The table below lists the gap between filled and empty levels, maximum atomic spin moment and change in volume per atom of 13 point defects in crystals that contain niobium, which we calculate with r2SCAN in the unnamed code.

| crystal | crystal structure | defect | gap between filled and empty levels (eV) | max. spin moment of an atom (μB) | change in volume (%) |
|---|---|---|---|---|---|
| Nb2O5 | C2/c | Zr-doped, cell of 28 atoms | 0.57 | 0.636 | 2.32 |
| TaNb2VO10 | Amm2 | 25% Ti | 0.54 | 0.246 | 0.74 |
| LaNbO4 | I4_1/a | Ru-doped, cell of 48 atoms | 0.41 | 0.518 | 0.01 |
| NbTl3S4 | I-43m | 8.33% Hg | 0.33 | 0.335 | -1.27 |
| HfNb3O6 | R-3 | Br-doped, cell of 40 atoms | 0.30 | 0.279 | 2.06 |
| NbGaO4 | C2/m | 25% Zn | 0.29 | 0.258 | 0.96 |
| NbAlO4 | Pbcn | Sn-doped, cell of 48 atoms | 0.09 | 0.353 | 2.34 |
| LaYNb2O8 | C2 | 10% Zr | 0.02 | 0.243 | 0.19 |
| K3NbO8 | I-42m | 16.7% Ca | 0.00 | 0.257 | -2.89 |
| Li2TaNbO6 | R3 | Hf-doped, cell of 40 atoms | 0.00 | 0.155 | 1.10 |
| TaNbO5 | P1 | Ti-doped, cell of 42 atoms | 0.00 | 0.099 | -0.51 |
| Ca2Nb2O7 | Fd-3m | Sn-doped, cell of 44 atoms | 0.00 | 0.248 | 0.15 |
| NbInO4 | P2/c | Zn-doped, cell of 24 atoms | 0.00 | 0.142 | -1.36 |

Where the gap between filled and empty levels is larger, the maximum atomic spin moment is mostly larger too. An exception is TaNb2VO10 with 25% Ti: its gap between filled and empty levels of 0.54 eV is larger than that of Sn-doped NbAlO4 (0.09 eV), while its maximum atomic spin moment of 0.246 μB is smaller than that of Sn-doped NbAlO4 (0.353 μB).